Transverse speed of sound, Poisson's ratio, mean nearest-neighbour distance and elastic constant C11 for a set of crystals of space group I-42m

The table lists 12 crystals of space group I-42m together with their transverse speed of sound, Poisson's ratio, mean nearest-neighbour distance and elastic constant C11, calculated with PBEsol in VASP.

```
crystal	transverse speed of sound (km/s)	Poisson's ratio	mean nearest-neighbour distance (Å)	C11 (GPa)
GaCu2BS4	3.26	0.307	2.067	146.53
Be2GaCuS4	3.70	0.274	2.157	135.08
Al4AsP3	4.03	0.275	2.380	122.81
AlGa2InP4	3.38	0.264	2.383	119.74
BeAl2SiAs4	3.46	0.246	2.334	117.15
Cu2HgSiS4	2.38	0.340	2.234	112.26
Rb2KVO8	2.01	0.315	1.815	76.86
InCd2AgSe4	1.61	0.372	2.613	64.42
Ag2HgSiTe4	1.51	0.362	2.630	61.00
AlAgHg2Te4	1.53	0.345	2.699	59.20
LiMg2AlSe4	2.16	0.337	2.460	56.54
Li2HgSiTe4	1.35	0.353	2.605	42.83
```

A higher elastic constant C11 goes, as a rule, with a smaller mean nearest-neighbour distance. Of Al4AsP3 and Rb2KVO8, it is Al4AsP3 that has the higher elastic constant C11 (122.81 GPa, against 76.86 GPa for Rb2KVO8). Its mean nearest-neighbour distance, however, is larger: 2.380 Å against 1.815 Å. With respect to the mean nearest-neighbour distance, the extremes are AlAgHg2Te4 at 2.699 Å and Rb2KVO8 at 1.815 Å.